Calculations with vdW-DF-C09 in SIESTA yield the band gaps for 8 crystals that contain sulfur. These values make up the table. The structures used here come from an earlier relaxation with r2SCAN. The formula alone fixes the mean atomic mass listed in the table.

```
crystal,structure,band gap (eV),mean atomic mass (u)
PbS,rock salt,0.43,120
MgHg3S4,Pm,0.43,94
Cd3Se2S,Cm,0.69,88
In4TeS3,Pm,1.04,85
In4TeS3,P2_1,1.13,85
Lu2CdS4,spinel,0.90,84
MgCd3S4,Pm,1.60,61
MgZn3S4,Pm,2.49,44
```

Consider MgZn3S4 2.49 eV, MgCd3S4 1.60 eV, MgHg3S4 0.43 eV. These crystals differ in a single element from one group, and their band gap drops with every step down the group. On the whole, the crystals with the larger band gap are those with the lower mean atomic mass. In4TeS3 (P2_1) and Lu2CdS4 form an exception. The band gap of In4TeS3 (P2_1) (1.13 eV) is larger than that of Lu2CdS4 (0.90 eV). Even so, the mean atomic mass of In4TeS3 (P2_1) (85 u) is higher than that of Lu2CdS4 (84 u).